We report volume per atom and density of 10 crystals that contain aluminium, all computed with PET-MAD-S 1.6+D3(BJ) using UPET.

```
crystal             volume per atom (Å³)  density (g/cm³)
GaAlN2 (R-3m)                        8.7             5.96
Sc3Al2N5 (I4/mmm)                   10.1             4.26
AlB5N6 (Amm2)                       10.3             2.21
Al5InN6 (R3)                        11.1             4.17
Al2GaInN4 (Cm)                      11.7             5.20
MgAl2H8 (P-3m1)                     12.1             1.08
ScAlInN3 (P2_1)                     13.1             4.83
Al2B2SbAsN2 (Pmm2)                  17.1             3.65
AlGa2InP4 (Cm)                      21.3             3.94
AlInAsP (Pmm2)                      23.9             4.31
```

Here the density does not follow the volume per atom in any evident way. The density in g/cm³ is 1.6605 times the mean atomic mass in u divided by the volume per atom in Å³.